Using VASP with PBE, the formation energy and band gap were calculated for 15 crystals that contain oxygen, and the results are gathered in the table.

```
crystal     structure  formation energy (eV/atom)  band gap (eV)
Zn4SO3          P-43m                      -1.200           0.42
NbWO5            I4mm                      -2.263           0.00
ZrGeSn2O8        Cmm2                      -2.051           1.59
LaTa2AlO8          P2                      -2.973           3.58
ZrTiPb2O6        I4/m                      -2.394           2.13
PbO2         P4_2/mnm                      -0.833           0.00
Mn2AsPO8         Amm2                      -1.668           0.00
Ba3HfO5        I4/mcm                      -2.872           2.60
ZrTiPb2O6         R3m                      -2.406           2.67
BaHfTiSnO6      F-43m                      -2.777           2.31
ZrHfTa2O8        C222                      -2.962           0.00
LaTaO4         Cmc2_1                      -3.257           3.40
Hf2SiGeO8        C222                      -2.715           3.27
ScZn3InO6         R3m                      -1.898           1.28
CdSiO3            R32                      -1.776           1.54
```

Looking down the table, the crystals with a higher formation energy mostly show a smaller band gap. Not every crystal follows this pattern. Compare ZrGeSn2O8 and ZrHfTa2O8, whose formation energy values are -2.051 eV/atom and -2.962 eV/atom, respectively. Although the formation energy of ZrGeSn2O8 is higher, its band gap (1.59 eV) is larger than that of ZrHfTa2O8 (0.00 eV). A close match in formation energy does not guarantee a similar band gap. For LaTa2AlO8 and ZrHfTa2O8, the formation energy is -2.973 eV/atom and -2.962 eV/atom, while the band gap is 3.58 eV and 0.00 eV. Calculations of this kind do not tell us whether all of these crystals can actually be made, and some of them exist only on paper.